# Computed density, mean nearest-neighbour distance and formation energy for a set of crystals that contain molybdenum

Here the calculated density, mean nearest-neighbour distance and formation energy are shown for 10 crystals that contain molybdenum. The values come from PET-OMAD-S calculations carried out in UPET 0.3.1. The mean atomic mass is taken from the formula of each crystal and does not come from the calculations.

| crystal | structure | density (g/cm³) | mean nearest-neighbour distance (Å) | mean atomic mass (u) | formation energy (eV/atom) |
|---|---|---|---|---|---|
| Ta3Mo3CN5 | P2 | 12.2 | 2.1802 | 76 | -0.891 |
| HfMoN2 | P-3m1 | 11.7 | 2.2116 | 76 | -1.012 |
| WMoN2 | P-3m1 | 12.9 | 2.1658 | 77 | -0.512 |
| IrMo | R-3m | 16.4 | 2.7367 | 144 | -0.120 |
| W3Mo5N8 | Cm | 12.0 | 2.1561 | 71 | -0.554 |
| RuMoN | I-4m2 | 10.1 | 2.0446 | 70 | -0.056 |
| TaWMo2Si4Ge4 | Imm2 | 9.3 | 2.6371 | 80 | -0.336 |
| W3Mo | R-3m | 17.2 | 2.7270 | 162 | -0.002 |
| VMo3 | Fm-3m | 9.6 | 2.6731 | 85 | -0.100 |
| TaNb2MoAs4 | Pmm2 | 9.4 | 2.5853 | 95 | -0.590 |

As a general tendency, the mean nearest-neighbour distance and the mean atomic mass rise together: crystals whose mean nearest-neighbour distance is larger usually have a higher mean atomic mass. This does not hold for HfMoN2 and WMoN2. Although HfMoN2 has the larger mean nearest-neighbour distance of the two (2.2116 Å against 2.1658 Å), its mean atomic mass is lower, at 76 u against 77 u. At 2.7367 Å, the mean nearest-neighbour distance of IrMo is the largest in this set, while RuMoN has the smallest mean nearest-neighbour distance, 2.0446 Å.